Density, volume per atom and lattice parameter c for a set of crystals of space group P-1

This table holds calculated values of the density, volume per atom and lattice parameter c for 10 crystals of space group P-1. All calculations used CHGNet 0.3.0 and were run in the chgnet package.

\begin{tabular}{lrrr}
\hline
crystal & density (g/cm³) & volume per atom (Å³) & c (Å) \\
\hline
Al2Fe3Si3 & 5.15 & 12.332 & 7.4225 \\
TaNb2VO8 & 6.21 & 12.153 & 5.7440 \\
SiGe2SnO8 & 5.85 & 9.928 & 5.3329 \\
NaMnO2 & 4.04 & 11.285 & 5.6133 \\
TaNbV2O8 & 6.03 & 11.569 & 5.6868 \\
AlCu & 5.37 & 14.002 & 6.4891 \\
AlPbH2O2F3 & 5.23 & 11.472 & 7.0062 \\
ZrHfTi2O8 & 5.79 & 11.798 & 5.6787 \\
MnCuO2 & 5.14 & 12.142 & 5.8838 \\
LiMnO2 & 4.03 & 9.682 & 5.1136 \\
\hline
\end{tabular}

At the top of the range in lattice parameter c sits Al2Fe3Si3 with 7.4225 Å, and at the bottom LiMnO2 with 5.1136 Å. In most cases, the crystal with the larger lattice parameter c also has the larger volume per atom. An example that does not fit is AlPbH2O2F3, whose lattice parameter c (7.0062 Å) is larger than that of TaNb2VO8 (5.7440 Å), although its volume per atom (11.472 Å³) is smaller than that of TaNb2VO8 (12.153 Å³).